**Reading a table of electron mean free path at 300 K, volume per atom and Drude plasma energy for crystals of space group Amm2**

We calculated the electron mean free path at 300 K, volume per atom and Drude plasma energy of 10 crystals of space group Amm2 with r2SCAN, running the calculations in the unnamed plane-wave code. The table gathers the results.

```
crystal    electron mean free path at 300 K (nm)  volume per atom (Å³)  Drude plasma energy (eV)
TiTaSi4                                      4.9                14.445                     4.184
TaW2CN2                                      4.3                10.483                     4.308
VW2CN2                                       7.5                 9.759                     4.345
NbW2CN2                                      5.4                10.511                     4.382
TiTaAl4                                      9.7                15.783                     4.544
WMoSi2Ge2                                   30.2                14.206                     2.344
V2Si3Ge                                     10.2                13.026                     4.837
TiNbSi4                                      5.5                14.517                     3.957
TiNbAl4                                     10.8                15.859                     4.179
La2InSi                                      2.3                29.550                     2.639
```

Scanning the electron mean free path at 300 K column, you will find the largest value for WMoSi2Ge2, at 30.2 nm, and the smallest for La2InSi, at 2.3 nm. The Drude plasma energy and the electron mean free path at 300 K do not follow each other in any clear way across these crystals. In VW2CN2 7.5 nm, NbW2CN2 5.4 nm, TaW2CN2 4.3 nm, a single element is replaced by the next one down its group each time, and the electron mean free path at 300 K goes down with each replacement.